## Calculated surface energy, minimum direct gap and mean nearest-neighbour distance of films with (010) faces that contain arsenic

In the following table, 8 films with (010) faces that contain arsenic are compared by their surface energy, minimum direct gap and mean nearest-neighbour distance, as calculated with PBE in GPAW 26.7.0.

| crystal | crystal structure | film | surface energy (J/m²) | minimum direct gap (eV) | mean nearest-neighbour distance (Å) |
|---|---|---|---|---|---|
| CuAsS(010) | Pnma | 5.7 Å | 0.4 | 0.927 | 2.2224 |
| Al3Ga3Bi2SbAs3(010) | Cm | 12.8 Å | 0.4 | 0.762 | 2.5512 |
| ZnAs(010) | Pbca | 11.0 Å | 0.5 | 0.994 | 2.4754 |
| Ga5SbAs4(010) | Cm | 8.3 Å | 0.5 | 1.075 | 2.4999 |
| Ga5InAs6(010) | Cm | 18.6 Å | 0.6 | 0.566 | 2.5005 |
| In3AsP2(010) | Imm2 | 19.2 Å | 0.6 | 0.573 | 2.5808 |
| Al2GaIn2As5(010) | Cm | 6.3 Å | 0.6 | 0.789 | 2.5107 |
| Al2GaAs3(010) | Imm2 | 18.3 Å | 0.7 | 1.360 | 2.4752 |

At 2.5808 Å, In3AsP2(010) has the largest mean nearest-neighbour distance in the table, and CuAsS(010), at 2.2224 Å, has the smallest. As a rule, though with some exceptions, the minimum direct gap is smaller for crystals whose mean nearest-neighbour distance is larger. The tendency does not hold for Al3Ga3Bi2SbAs3(010) and Ga5InAs6(010): Al3Ga3Bi2SbAs3(010) has the larger mean nearest-neighbour distance of the two, 2.5512 Å against 2.5005 Å, but its minimum direct gap, 0.762 eV, is larger than that of Ga5InAs6(010), 0.566 eV. In the case of Ga5SbAs4(010) and CuAsS(010), too, the expected relation does not hold. The mean nearest-neighbour distance of Ga5SbAs4(010) is larger (2.4999 Å versus 2.2224 Å for CuAsS(010)), but the minimum direct gap of Ga5SbAs4(010) is larger (1.075 eV versus 0.927 eV). In terms of mean nearest-neighbour distance, Ga5SbAs4(010) (2.4999 Å) and Ga5InAs6(010) (2.5005 Å) are almost indistinguishable. Their minimum direct gap, however, is 1.075 eV and 0.566 eV respectively.